### Results for crystals of space group Fd-3m: volume per atom and density

For 6 crystals of space group Fd-3m, volume per atom and density were calculated with PBE in the unnamed code and are tabulated below.

| crystal | volume per atom (Å³) | density (g/cm³) |
|---|---|---|
| SnTe3 | 67.2 | 3.10 |
| Li2Cd | 21.3 | 3.28 |
| TiS2 | 19.8 | 3.13 |
| NiGe | 13.8 | 7.92 |
| GaN | 11.9 | 5.86 |
| Co | 11.5 | 8.50 |

Where the volume per atom is larger, the density is usually lower. This does not hold for Li2Cd and TiS2. Although Li2Cd has the larger volume per atom (21.3 Å³ against 19.8 Å³), its density of 3.28 g/cm³ is higher than the 3.13 g/cm³ of TiS2. Li2Cd is denser than TiS2 although its volume per atom is larger, because its atoms are heavier on average: 42.1 u against 37.3 u. The volume per atom spans from 11.5 Å³ for Co to 67.2 Å³ for SnTe3.